Below are the maximum atomic spin moment and volume per atom of 11 crystals of space group Fm-3m. The values are results of PBE calculations carried out with VASP. The column of mean atomic mass is derived from the formula of each crystal rather than calculated.

<table>
<tr><th>crystal</th><th>max. spin moment of an atom (μB)</th><th>volume per atom (Å³)</th><th>mean atomic mass (u)</th></tr>
<tr><td>Ga3Ni20B6</td><td>0.0</td><td>10.0</td><td>50</td></tr>
<tr><td>Ti6Co8Ni8Ge7</td><td>0.0</td><td>12.6</td><td>60</td></tr>
<tr><td>V3Cr12Ni8B6</td><td>0.0</td><td>10.4</td><td>45</td></tr>
<tr><td>Ni3Ag</td><td>0.6</td><td>12.6</td><td>71</td></tr>
<tr><td>V6Ni16As7</td><td>1.3</td><td>12.4</td><td>61</td></tr>
<tr><td>Mn21As2C6</td><td>1.4</td><td>9.8</td><td>47</td></tr>
<tr><td>Mn21Ge2C6</td><td>1.6</td><td>9.9</td><td>47</td></tr>
<tr><td>Nb2Co21B6</td><td>1.6</td><td>10.0</td><td>51</td></tr>
<tr><td>Zr6Mn7Al16</td><td>2.5</td><td>16.1</td><td>47</td></tr>
<tr><td>V2Fe21B6</td><td>2.5</td><td>10.2</td><td>46</td></tr>
<tr><td>La6Mg16CrCd6</td><td>3.7</td><td>25.4</td><td>67</td></tr>
</table>

- Although Ga3Ni20B6 and V2Fe21B6 are close in volume per atom, at 10.0 Å³ and 10.2 Å³, their maximum atomic spin moment values of 0.0 μB and 2.5 μB are clearly different.
- A clear trend of the maximum atomic spin moment with the volume per atom is not found for these crystals.
- For the 5 crystals that contain nickel, the mean maximum atomic spin moment is 0.4 μB. The rest have a mean of 2.2 μB.